The outward shift of the neighbours and maximum shift of a host atom of point defects in crystals that contain gallium

The table lists 13 point defects in crystals that contain gallium with their outward shift of the neighbours and maximum shift of a host atom. All values were calculated with GFN1-xTB in tblite 0.8.0.

```
crystal      crystal structure                                                       defect  mean outward shift of neighbours (Å)  max. shift of a host atom (Å)
Al3Ga2In2P7              I-4m2                          In-on-Ga antisite, cell of 28 atoms                                 0.144                           0.16
Al2GaAsP2                   Cm            Ga-on-Al antisite (site 2 of 4), cell of 24 atoms                                 0.060                           0.06
AlGa2As2P                 P3m1  Ga-on-As antisite (next to 3 Al and 1 Ga), cell of 24 atoms                                 0.030                           0.27
Al2Ga4As3P3                 P1             P-on-Ga antisite (site 2 of 4), cell of 36 atoms                                 0.001                           0.26
Al2GaAs2P                 P3m1          Al vacancy (next to 1 As and 3 P), cell of 23 atoms                                -0.061                           0.18
Al4Ga3As7                  R3m            Al-on-Ga antisite (site 1 of 3), cell of 42 atoms                                -0.065                           0.08
AlGa2As3                    Cm                   Ga vacancy (site 2 of 4), cell of 23 atoms                                -0.118                           0.14
Al3Ga2As5                  R3m                   Al vacancy (site 3 of 3), cell of 29 atoms                                -0.150                           0.25
AlGa4In3P8                  Pm                    P vacancy (site 8 of 8), cell of 31 atoms                                -0.165                           0.60
Al2Ga3As5                  R3m                   Ga vacancy (site 2 of 3), cell of 39 atoms                                -0.169                           0.19
Al2GaBAs4                   Cm                   Al vacancy (site 1 of 2), cell of 31 atoms                                -0.224                           0.53
Ga8As7N                     R3                   Ga vacancy (site 3 of 4), cell of 31 atoms                                -0.247                           0.81
Al3GaAsP3                  R3m                   P vacancy (next to 4 Al), cell of 31 atoms                                -0.340                           0.56
```

- Of all crystals in the table, the In-on-Ga antisite in Al3Ga2In2P7 has the largest outward shift of the neighbours and the P vacancy in Al3GaAsP3 the smallest.
- Crystals with a larger outward shift of the neighbours mostly have a smaller maximum shift of a host atom.
- The Ga-on-As antisite in AlGa2As2P and the Ga vacancy in AlGa2As3 break the tendency. With 0.030 Å, the Ga-on-As antisite in AlGa2As2P has a larger outward shift of the neighbours than the Ga vacancy in AlGa2As3, which has -0.118 Å. Yet the maximum shift of a host atom of the Ga-on-As antisite in AlGa2As2P, 0.27 Å, is larger than that of the Ga vacancy in AlGa2As3, 0.14 Å.